### Overview of maximum gap near the Fermi level and substitution energy in sulfur-doped crystals that contain nitrogen

The table below lists the maximum gap near the Fermi level and substitution energy of 17 sulfur-doped crystals that contain nitrogen, all calculated with PBEsol in Quantum ESPRESSO.

| crystal | crystal structure | defect | max. gap near the Fermi level (eV) | substitution energy (eV) |
|---|---|---|---|---|
| Hf3Ge3N8 | R3 | S-doped, cell of 28 atoms | 1.4 | 0.14 |
| ScGa2InN4 | Pm | S-doped, cell of 32 atoms | 1.2 | 0.75 |
| Ge3Sn3N8 | P-6 | S-doped, cell of 28 atoms | 0.3 | 0.90 |
| GaInN2 | P3m1 | S-doped, +1% biaxial strain in the (0001) plane, cell of 36 atoms | 0.2 | 0.97 |
| YSc2InN4 | Pmmm | S-doped, cell of 32 atoms | 0.7 | 1.14 |
| Sc3InN4 | R-3m | S-doped, cell of 32 atoms | 0.5 | 1.22 |
| Sc2InN3 | P-3m1 | S-doped, cell of 24 atoms | 0.8 | 1.38 |
| YScAl2N4 | R-3m | S-doped, cell of 32 atoms | 0.4 | 1.81 |
| ScAlN2 | R-3m | S-doped, cell of 28 atoms | 0.8 | 2.32 |
| GaN | wurtzite | S-doped, cell of 36 atoms | 1.7 | 2.34 |
| Ge3N4 | Fd-3m | S-doped, cell of 28 atoms | 0.6 | 2.44 |
| SiGe5N8 | Cc | S-doped, cell of 28 atoms | 2.3 | 2.44 |
| TiSi5N8 | Pm | S-doped, cell of 28 atoms | 2.1 | 3.26 |
| Ge2SiN4 | Pm | S-doped, cell of 28 atoms | 2.2 | 3.64 |
| Si3Ge3N8 | Pm | S-doped, cell of 28 atoms | 2.6 | 4.24 |
| BeSiN2 | Pna2_1 | S-doped, cell of 64 atoms | 3.5 | 5.21 |
| BN | wurtzite | S-doped, cell of 36 atoms | 4.0 | 8.25 |

Among the crystals in the table, S-doped BN has the highest substitution energy at 8.25 eV, and S-doped Hf3Ge3N8 has the lowest at 0.14 eV. Looking at substitution energy and maximum gap near the Fermi level side by side, most crystals with a higher substitution energy also show a larger maximum gap near the Fermi level. One exception is S-doped YScAl2N4. Its substitution energy is higher than that of S-doped Hf3Ge3N8 (1.81 eV against 0.14 eV), yet its maximum gap near the Fermi level is smaller (0.4 eV against 1.4 eV). Defect energies are given for neutral defects, with atoms exchanged with the pure elements.